Computed maximum gap near the Fermi level and defect formation energy of selected arsenic vacancies

This section collects maximum gap near the Fermi level and defect formation energy for 11 arsenic vacancies. All values are my own r2SCAN results from GPAW.

| crystal | crystal structure | defect | max. gap near the Fermi level (eV) | defect formation energy (eV) |
|---|---|---|---|---|
| Tl3AsSe3 | R3m | As vacancy, cell of 27 atoms | 0.75 | 1.842 |
| GaInAs2 | R3m | As vacancy (next to 1 Ga and 3 In), cell of 27 atoms | 0.81 | 2.531 |
| RuAs2 | Pnnm | As vacancy, cell of 23 atoms | 0.23 | 2.631 |
| GaB2As3 | Imm2 | As vacancy (3-fold site), cell of 29 atoms | 0.22 | 2.654 |
| In4AsP3 | I-42m | As vacancy, cell of 31 atoms | 0.64 | 3.088 |
| Al5InAs6 | Cm | As vacancy (site 2 of 6), cell of 23 atoms | 0.54 | 3.099 |
| GaAlAs2 | Cm | As vacancy (site 6 of 6), cell of 35 atoms | 0.66 | 3.796 |
| AlGa2As3 | Imm2 | As vacancy (next to 1 Al and 3 Ga), cell of 29 atoms | 0.50 | 4.009 |
| Al5Ga3As8 | Cm | As vacancy (site 6 of 6), cell of 31 atoms | 0.47 | 4.312 |
| AlAs | wurtzite | As vacancy, cell of 35 atoms | 1.05 | 4.473 |
| B2AsP | P-4m2 | As vacancy, cell of 31 atoms | 0.44 | 5.444 |

I see no clear relation between maximum gap near the Fermi level and defect formation energy in this table.

I treat the defects as neutral and give their energies for atoms exchanged with the pure elements.